Worked example: ionisation energy and minimum direct gap of films that contain tellurium

Using VASP at the r2SCAN+D3(BJ) level, we computed the ionisation energy and minimum direct gap of 6 films that contain tellurium. The table collects these results. We did not relax the structures again, since they had already been relaxed with PBE.

```
crystal          crystal structure    film  ionisation energy (eV)  minimum direct gap (eV)
TeO2(001)               P2_12_12_1  17.6 Å                   7.228                     3.37
MgTe(10-10)               wurtzite   4.0 Å                   6.077                     3.43
AgInTe2(100)               P-42_1m   3.7 Å                   5.221                     0.95
BiSb3Te5Se(010)                 Cm   4.3 Å                   5.212                     1.77
Li2Te(311)            antifluorite  11.8 Å                   4.830                     2.74
Al2TeC(11-20)                  R3m  11.0 Å                   4.733                     0.92
```

The minimum direct gap is largest for MgTe(10-10), at 3.43 eV, and smallest for Al2TeC(11-20), at 0.92 eV. In most cases, the crystal with the larger minimum direct gap also has the higher ionisation energy. The tendency does not hold for Li2Te(311) and AgInTe2(100). The minimum direct gap of Li2Te(311) is larger, 2.74 eV against 0.95 eV, but its ionisation energy, 4.830 eV, is lower than that of AgInTe2(100), 5.221 eV.